Below are 8 point defects in crystals that contain barium with their maximum gap near the Fermi level and outward shift of the neighbours. All values come from r2SCAN calculations run in VASP 6.6.1.

```json
[
  {"crystal": "BaZnAsF", "crystal structure": "P4/nmm", "defect": "Ba vacancy, cell of 31 atoms", "max. gap near the Fermi level (eV)": 0.693, "mean outward shift of neighbours (Å)": 0.25},
  {"crystal": "Ba2ScTaO6", "crystal structure": "P4/mmm", "defect": "Ba vacancy, cell of 29 atoms", "max. gap near the Fermi level (eV)": 1.593, "mean outward shift of neighbours (Å)": 0.07},
  {"crystal": "Ba2ZnWO6", "crystal structure": "Fm-3m", "defect": "O vacancy, cell of 39 atoms", "max. gap near the Fermi level (eV)": 1.709, "mean outward shift of neighbours (Å)": -0.37},
  {"crystal": "BaMo2Se2O11", "crystal structure": "Cmc2_1", "defect": "O vacancy (site 2 of 6), cell of 31 atoms", "max. gap near the Fermi level (eV)": 2.246, "mean outward shift of neighbours (Å)": 0.16},
  {"crystal": "Ba2ZnMoO6", "crystal structure": "Fm-3m", "defect": "Zn vacancy, cell of 39 atoms", "max. gap near the Fermi level (eV)": 2.537, "mean outward shift of neighbours (Å)": 0.06},
  {"crystal": "BaS", "crystal structure": "rock salt", "defect": "Ba vacancy, cell of 31 atoms", "max. gap near the Fermi level (eV)": 2.551, "mean outward shift of neighbours (Å)": 0.17},
  {"crystal": "BaI2", "crystal structure": "P-62m", "defect": "I vacancy (11-fold site), cell of 26 atoms", "max. gap near the Fermi level (eV)": 3.135, "mean outward shift of neighbours (Å)": -0.02},
  {"crystal": "BaTiSi3O9", "crystal structure": "P-6c2", "defect": "Ti-on-Si antisite, cell of 28 atoms", "max. gap near the Fermi level (eV)": 3.728, "mean outward shift of neighbours (Å)": 0.17}
]
```

The maximum gap near the Fermi level and the outward shift of the neighbours show no clear relation in this table. Averaged over the 3 crystals that contain zinc, the maximum gap near the Fermi level is 1.646 eV. For the rest it is 2.651 eV. The Ti-on-Si antisite in BaTiSi3O9 has the largest maximum gap near the Fermi level, at 3.728 eV. The Ba vacancy in BaZnAsF has the smallest, at 0.693 eV.